Table of volume per atom, density and Fermi velocity for crystals that contain carbon

We ran r2SCAN+rVV10 calculations in VASP for 9 crystals that contain carbon. The table shows the resulting volume per atom, density and Fermi velocity. Note on the mass column: these values come from the formulas, not from the calculations.

\begin{tabular}{lrrrrr}
\hline
crystal & structure & volume per atom (Å³) & density (g/cm³) & mean atomic mass (u) & mean Fermi velocity (×10⁵ m/s) \\
\hline
Sn3C & P3m1 & 23.63 & 6.5 & 92.04 & 6.61 \\
Y2C & R-3m & 22.95 & 4.6 & 63.27 & 2.26 \\
SiGe2C & P-6m2 & 20.54 & 3.7 & 46.34 & 3.48 \\
SiSn2C & R3m & 19.88 & 5.8 & 69.38 & 7.29 \\
Ge3C & P3m1 & 17.12 & 5.6 & 57.48 & 4.45 \\
HfSiC2 & Pmm2 & 12.35 & 7.7 & 57.65 & 6.13 \\
ZrTaCN & R3m & 11.63 & 10.6 & 74.55 & 7.69 \\
ZrCrCN & R3m & 10.87 & 6.5 & 42.31 & 4.08 \\
GeC & rock salt & 10.21 & 6.9 & 42.32 & 7.12 \\
\hline
\end{tabular}

The Fermi velocity ranges from 2.26 ×10⁵ m/s for Y2C to 7.69 ×10⁵ m/s for ZrTaCN. On the whole, the Fermi velocity is higher in crystals whose density is higher. Compare HfSiC2 (density 7.7 g/cm³, Fermi velocity 6.13 ×10⁵ m/s) with SiSn2C (density 5.8 g/cm³, Fermi velocity 7.29 ×10⁵ m/s). Here the crystal with the higher density has the lower Fermi velocity.